**Lattice parameter a, Debye temperature and shear modulus of crystals of space group P-42m**

The table summarizes the lattice parameter a, Debye temperature and shear modulus computed for 13 crystals of space group P-42m, using the PBE method as implemented in VASP.

| crystal | a (Å) | elastic Debye temperature (K) | shear modulus (GPa) |
|---|---|---|---|
| AlGaIn2N4 | 4.735 | 497.40 | 74.95 |
| ScAl2InN4 | 4.629 | 568.65 | 69.84 |
| ScAlIn2N4 | 4.875 | 459.08 | 58.15 |
| Zr2HfSnO8 | 5.157 | 367.26 | 44.34 |
| Al4SbAsP2 | 5.738 | 403.33 | 39.39 |
| AlGaIn2P4 | 5.715 | 360.55 | 38.71 |
| Al4Sb2AsP | 5.917 | 344.58 | 34.78 |
| AlGaIn2As4 | 5.948 | 274.97 | 30.16 |
| Zn4TeSeO2 | 5.367 | 265.93 | 24.79 |
| Zn2CdHgSe4 | 5.950 | 204.02 | 19.71 |
| ZnCdHg2S4 | 5.840 | 207.03 | 19.26 |
| Mg2ZnCdSe4 | 5.994 | 230.62 | 17.95 |
| Li2HgI4 | 6.535 | 101.72 | 4.75 |

The upper end of the shear modulus range is occupied by AlGaIn2N4 (74.95 GPa) and the lower end by Li2HgI4 (4.75 GPa). In most cases, the Debye temperature is higher where the shear modulus is higher. This tendency is not followed by Zn2CdHgSe4 and Mg2ZnCdSe4. Although the shear modulus of Zn2CdHgSe4 is higher (19.71 GPa against 17.95 GPa), its Debye temperature of 204.02 K is lower than the 230.62 K of Mg2ZnCdSe4. In the series AlGaIn2N4 74.95 GPa, AlGaIn2P4 38.71 GPa, AlGaIn2As4 30.16 GPa, where a single element is replaced by the next member down its group, the shear modulus decreases at every step.